## Crystals that contain tellurium: minimum direct gaps

Below are calculated values of the minimum direct gaps for 19 crystals that contain tellurium. The method throughout was LDA, run in PySCF. These runs used structures relaxed previously with rVV10. No calculation was needed for the mean atomic mass, which is fixed by the formula.

| crystal | minimum direct gap (eV) | mean atomic mass (u) |
|---|---|---|
| GeBiSb3Te7 (P3m1) | 0.18 | 128 |
| SnBiSbTe4 (R3m) | 0.21 | 137 |
| GeBi4Te7 (P-3m1) | 0.37 | 150 |
| GeSb2Te2Se2 (R3m) | 0.39 | 104 |
| Ge4Sn4Te9S3 (P1) | 0.41 | 100 |
| Ge2TeSe (Pmc2_1) | 0.43 | 88 |
| ScGe2SbTe5 (P3m1) | 0.45 | 106 |
| Ge3SnTeSe3 (Pm) | 0.48 | 88 |
| Ge4TeSeS2 (Pm) | 0.74 | 70 |
| WMo3Te8 (P-6m2) | 0.76 | 124 |
| WMoTe4 (P-6m2) | 0.79 | 132 |
| W4TeS7 (P3m1) | 0.86 | 91 |
| CdPbTe2 (P6_3mc) | 0.89 | 144 |
| WMo3Te4Se4 (P3m1) | 0.90 | 108 |
| WTe2 (R3m) | 0.96 | 146 |
| Si4Sn4Te9S3 (P1) | 1.00 | 92 |
| MoTeSe (P6_3mc) | 1.15 | 101 |
| WTeSe (P6_3mc) | 1.20 | 130 |
| Zn3SnTeSe3 (Pm) | 1.26 | 85 |

The minimum direct gap is largest for Zn3SnTeSe3 (1.26 eV) and smallest for GeBiSb3Te7 (0.18 eV). In this table there is no clear relation between mean atomic mass and minimum direct gap.